## Computed mean nearest-neighbour distance, density of states near the Fermi level and surface energy of films that contain tin

We calculated the mean nearest-neighbour distance, density of states near the Fermi level and surface energy of 6 films that contain tin with PBE. The calculations were run in VASP 6.6.1, and the results are collected in the table below.

| crystal | crystal structure | film | mean nearest-neighbour distance (Å) | DOS within 0.2 eV of the Fermi level (states/eV per atom) | surface energy (J/m²) |
|---|---|---|---|---|---|
| Ni2AuSn(110) | Heusler | 4.4 Å | 2.621 | 0.674 | 0.98 |
| Sc2Ni2Sn(100) | P4/mbm | 10.7 Å | 2.597 | 0.590 | 1.38 |
| CuAuSn2(10-10) | P-3m1 | 11.2 Å | 2.691 | 0.468 | 0.63 |
| PdSn(010) | Pnma | 8.0 Å | 2.687 | 0.453 | 0.98 |
| In2AuSn2(001) | C2/m | 6.4 Å | 2.964 | 0.444 | 0.28 |
| Li2Au3Sn(010) | C2/m | 4.2 Å | 2.649 | 0.348 | 0.62 |

Of the crystals listed, Ni2AuSn(110) has the highest density of states near the Fermi level, at 0.674 states/eV per atom, and Li2Au3Sn(010) has the lowest density of states near the Fermi level, at 0.348 states/eV per atom. As a rule, crystals with a higher surface energy also have a higher density of states near the Fermi level, though the tendency is not strict. One exception is Sc2Ni2Sn(100). Its surface energy is higher than that of Ni2AuSn(110) (1.38 J/m² against 0.98 J/m²), yet its density of states near the Fermi level is lower (0.590 states/eV per atom against 0.674 states/eV per atom).